### Calculated effective hole mass, mean nearest-neighbour distance and minimum direct gap for crystals that contain arsenic

For 11 crystals that contain arsenic, we compute the effective hole mass, mean nearest-neighbour distance and minimum direct gap with PBE+D3(BJ), using GPAW 26.7.0, and collect the results in the table below. The column for mean atomic mass needs no calculation, since the formula alone determines it.

| crystal | hole mass (mₑ) | mean nearest-neighbour distance (Å) | mean atomic mass (u) | minimum direct gap (eV) |
|---|---|---|---|---|
| SrPbAsBr (Pmm2) | 0.9 | 2.87 | 112.4 | 1.099 |
| Al3InSb2As2 (P-4m2) | 0.2 | 2.57 | 73.6 | 0.926 |
| Zn2AsI (R3m) | 0.1 | 2.48 | 83.1 | 0.372 |
| AlGa2As3 (P3m1) | 0.1 | 2.46 | 65.2 | 0.754 |
| Al4GaAs5 (Imm2) | 0.2 | 2.46 | 55.2 | 1.488 |
| Ga3As2P (Cm) | 0.1 | 2.42 | 65.0 | 0.781 |
| Al3As2P (P3m1) | 0.3 | 2.41 | 43.6 | 2.187 |
| Al2AsP (R3m) | 0.3 | 2.39 | 40.0 | 2.230 |
| Si3Ge3As2P4 (Cm) | 0.3 | 2.33 | 48.0 | 0.525 |
| As2S3 (P-1) | 1.2 | 2.28 | 49.2 | 1.770 |
| AsPBr4N2 (Cm) | 1.9 | 1.96 | 56.7 | 2.179 |

Most crystals follow one pattern here: the larger the mean nearest-neighbour distance, the higher the mean atomic mass. The trend breaks for Al3As2P and AsPBr4N2. Although the mean nearest-neighbour distance of Al3As2P is larger (2.41 Å, compared with 1.96 Å for AsPBr4N2), the mean atomic mass of Al3As2P is lower (43.6 u, compared with 56.7 u). Of all the crystals here, SrPbAsBr shows the largest mean nearest-neighbour distance, at 2.87 Å, while AsPBr4N2 shows the smallest mean nearest-neighbour distance, at 1.96 Å.

Calculations of this kind do not show whether all of these crystals can be made, and some of them exist only on paper.